For 10 antimony-doped crystals that contain silicon, the change in volume per atom and maximum gap near the Fermi level were calculated with PBE, using VASP 6.6.1, and are given below.

| crystal | crystal structure | defect | change in volume (%) | max. gap near the Fermi level (eV) |
|---|---|---|---|---|
| SiGeO4 | P-42_1m | Sb-doped, cell of 24 atoms | 8.96 | 1.261 |
| Si3GeSn2N8 | Pm | Sb-doped, cell of 28 atoms | 5.80 | 1.029 |
| Si3Ge3N8 | R-3m | Sb-doped, cell of 28 atoms | 5.45 | 1.549 |
| SiGe3O8 | Cmmm | Sb-doped, cell of 48 atoms | 4.33 | 1.212 |
| SiGeSnN4 | Pm | Sb-doped, cell of 28 atoms | 2.67 | 1.109 |
| Si3GeC4 | P-43m | Sb-doped, cell of 32 atoms | 1.85 | 1.604 |
| Si5Ge | C2/m | Sb-doped, cell of 24 atoms | 1.55 | 0.448 |
| Si | Cmcm | Sb-doped, cell of 36 atoms | 1.43 | 0.409 |
| Si7Ge3 | Imm2 | Sb-doped, cell of 30 atoms | 1.26 | 0.532 |
| Si13Ge3 | R3m | Sb-doped, cell of 32 atoms | 1.21 | 0.236 |

No crystal in the table had a change in volume per atom above that of Sb-doped SiGeO4, which was 8.96 %, or below that of Sb-doped Si13Ge3, which was 1.21 %. Where the change in volume per atom was larger, the maximum gap near the Fermi level was usually larger too. Sb-doped Si3GeSn2N8 and Sb-doped Si3GeC4 went against this. With a change in volume per atom of 5.80 %, Sb-doped Si3GeSn2N8 exceeded Sb-doped Si3GeC4, at 1.85 %, yet the maximum gap near the Fermi level of Sb-doped Si3GeSn2N8 was 1.029 eV and thus smaller than the 1.604 eV of Sb-doped Si3GeC4.